### Calculated minimum direct gaps across crystals of three elements

We calculated the minimum direct gaps of 13 crystals of three elements. The method was rev-vdW-DF2, and the program was CP2K 2026.2. The results fill the table below. Before these calculations, the structures had been relaxed with PBE. The mean atomic mass is bookkeeping. It follows from the formula of each crystal.

| crystal | structure | minimum direct gap (eV) | mean atomic mass (u) |
|---|---|---|---|
| LaNbO4 | I4_1/a | 4.15 | 49.3 |
| BaAgF3 | cubic perovskite | 2.17 | 60.4 |
| Na3HF2 | C2/m | 4.24 | 18.0 |
| BaLiF3 | cubic perovskite | 6.64 | 40.3 |
| Zn3Cd2S5 | R3m | 1.15 | 58.1 |
| Al2InP3 | Cmc2_1 | 1.88 | 43.6 |
| Na6Sn2S7 | C2/c | 1.97 | 40.0 |
| MgTi2O5 | Cmcm | 2.85 | 25.0 |
| Li6BrF5 | P2/m | 3.04 | 18.0 |
| Nb2Pd3S8 | Pbam | 0.92 | 58.6 |
| Zn4CdSe5 | R3m | 0.62 | 76.9 |
| NaLiC2 | C2/c | 3.62 | 13.5 |
| Y2InN3 | Immm | 1.52 | 55.8 |

The minimum direct gap ranges from 0.62 eV for Zn4CdSe5 up to 6.64 eV for BaLiF3. There is a clear trend. A larger minimum direct gap tends to come with a lower mean atomic mass. A few crystals may break it. BaLiF3 and Li6BrF5 go against the trend. The minimum direct gap is 6.64 eV for BaLiF3 and 3.04 eV for Li6BrF5. But the mean atomic mass is 40.3 u for BaLiF3 and 18.0 u for Li6BrF5, so it is higher for BaLiF3. Split the table in two. The 3 crystals that contain lithium average 4.43 eV in minimum direct gap, the rest 2.15 eV.